For 9 point defects in crystals that contain silver I calculated the distance to the site's neighbours, density of states near the Fermi level and change in volume per atom with r2SCAN, using the unnamed plane-wave code, and the following table sets out the results.

| crystal | crystal structure | defect | mean distance to neighbours (Å) | DOS within 0.4 eV of the Fermi level (states/eV per atom) | change in volume (%) |
|---|---|---|---|---|---|
| YMgAg | P-62m | Sr-doped, cell of 27 atoms | 3.3672 | 0.78 | 1.788 |
| ScAgSn | P-62m | 11.1% Pb | 3.2321 | 0.42 | 2.479 |
| Mg2AgPd | P4/mmm | Pb-doped, cell of 32 atoms | 3.1038 | 0.30 | 2.147 |
| In4Ag3 | Amm2 | 6.25% Cd | 3.0955 | 0.32 | −0.465 |
| CuAgSn | I4/mmm | 25% Au | 2.8759 | 0.32 | 3.700 |
| CuAgAu3Sn3 | Pm | 8.33% Cd | 2.8667 | 0.37 | 0.609 |
| Ag | P6_3/mmc | Cu-doped, cell of 36 atoms | 2.8555 | 0.26 | −0.831 |
| AgPt3 | Cu3Au type | 16.7% Ga | 2.8010 | 0.53 | −0.687 |
| Mg2ZnAg | Heusler | Cu-doped, cell of 32 atoms | 2.7780 | 0.25 | −1.103 |

Broadly, I see change in volume per atom and distance to the site's neighbours rising and falling together here, in the sense that a larger change in volume per atom tends to come with a larger distance to the site's neighbours. Compare CuAgSn with 25% Au and Sr-doped YMgAg. The change in volume per atom is 3.700 % for CuAgSn with 25% Au and 1.788 % for Sr-doped YMgAg, the distance to the site's neighbours 2.8759 Å and 3.3672 Å. Here the crystal with the larger change in volume per atom has the smaller distance to the site's neighbours, contrary to the trend. If we sort the table by change in volume per atom, Cu-doped Mg2ZnAg comes at one end with −1.103 % and CuAgSn with 25% Au at the other with 3.700 %.